# Calculated density of states near the Fermi level, change in volume per atom and distance to the site's neighbours of point defects in crystals that contain gallium

The table lists the density of states near the Fermi level, change in volume per atom and distance to the site's neighbours of 11 point defects in crystals that contain gallium, all calculated with PBEsol in VASP.

| crystal | crystal structure | defect | DOS within 0.4 eV of the Fermi level (states/eV per atom) | change in volume (%) | mean distance to neighbours (Å) |
|---|---|---|---|---|---|
| Ga2AsN | R3m | 25% Te | 0.17 | 5.1 | 2.56 |
| Ti3Ga4Mo3 | Amm2 | 25% Si | 0.46 | -1.5 | 2.54 |
| GaCo3 | P6_3/mmc | Al-doped, cell of 24 atoms | 1.35 | -0.1 | 2.50 |
| Ti2GaC | P6_3/mmc | 12.5% B | 0.41 | 0.9 | 2.14 |
| MgGaAu | P-62m | 16.7% In | 0.34 | 4.5 | 2.86 |
| ZnAl2Ga2Pt | R3m | 25% Cd | 0.34 | 2.8 | 2.65 |
| AlGaAsN | Pm | 12.5% S | 0.08 | -0.3 | 2.42 |
| AlGaSbP | R3m | 25% Ge | 0.15 | -3.6 | 2.44 |
| Ga3Pt2 | P-3m1 | 16.7% Sn | 0.20 | 4.6 | 2.94 |
| Ga4FeCo3 | P4/mmm | 25% Al | 0.67 | -0.3 | 2.47 |
| Cr3Ga | Pm-3n | 12.5% Hg | 0.71 | 1.8 | 2.62 |

Crystals with a larger distance to the site's neighbours mostly have a larger change in volume per atom as well. With a distance to the site's neighbours of 2.54 Å, Ti3Ga4Mo3 with 25% Si exceeds Ti2GaC with 12.5% B (2.14 Å) in this respect, yet the change in volume per atom of Ti3Ga4Mo3 with 25% Si, -1.5 %, is smaller than that of Ti2GaC with 12.5% B, 0.9 %.